Below you'll find elastic constant C12 and volume per atom for 10 crystals of the Cu3Au type. These are calculated values. I used MACE with MACE-MPA-0. The mean atomic mass follows from the formula alone. The calculations don't give it.

```
crystal	C12 (GPa)	volume per atom (Å³)	mean atomic mass (u)
GaFe3	132.29	12.26	59.3
TaCo3	189.59	12.19	89.4
YAl3	40.84	19.41	42.5
Rb3Sr	2.63	81.29	86.0
CeZr3	66.79	24.44	103.4
YIn3	37.41	25.13	108.3
YGa3	40.14	19.65	74.5
CdPt3	145.72	16.47	174.4
Fe3Si	164.06	11.25	48.9
SrGa3	22.34	23.52	74.2
```

The elastic constant C12 ranges from 2.63 GPa for Rb3Sr to 189.59 GPa for TaCo3. If you sort by elastic constant C12, the volume per atom mostly drops as you go. A higher elastic constant C12 tends to mean a smaller volume per atom. The trend breaks for CeZr3 and YGa3. Their elastic constants C12 are 66.79 GPa and 40.14 GPa, their volumes per atom 24.44 Å³ and 19.65 Å³. So CeZr3 has the higher elastic constant C12 but a larger volume per atom. Look at YAl3 40.84 GPa, YGa3 40.14 GPa, YIn3 37.41 GPa. One element goes down its group, and the elastic constant C12 goes down every time.